Table of minimum direct gaps for crystals of space group R3 that contain oxygen

For 14 crystals of space group R3 that contain oxygen, we calculated the minimum direct gaps with PBE, running Quantum ESPRESSO 7.5. Here is what came out. All geometries come from an earlier relaxation with PBEsol. Unlike the other columns, the mean atomic mass comes straight from the formula rather than from the calculations.

| crystal | minimum direct gap (eV) | mean atomic mass (u) |
|---|---|---|
| YScBi2O6 | 2.71 | 65 |
| TaNbAg2O6 | 1.79 | 59 |
| LiTa2AgO6 | 2.29 | 57 |
| La3ScO6 | 3.85 | 56 |
| YScIn2O6 | 3.04 | 46 |
| HfZn2SiO6 | 3.56 | 43 |
| MgZnSn2O6 | 2.17 | 42 |
| Na2TaNbO6 | 2.69 | 42 |
| LaAlFe2O6 | 0.78 | 37 |
| MgZn5O6 | 1.29 | 37 |
| LaAl2Ga5O12 | 2.79 | 37 |
| YAl2Ga5O12 | 3.35 | 34 |
| Al2GaInO6 | 3.18 | 33 |
| ScAl2Ga5O12 | 3.65 | 32 |

Knowing the mean atomic mass of a crystal in this table tells us little about its minimum direct gap. For the 4 crystals that contain scandium, the minimum direct gap comes to 3.31 eV on average, against 2.39 eV for the remaining ones.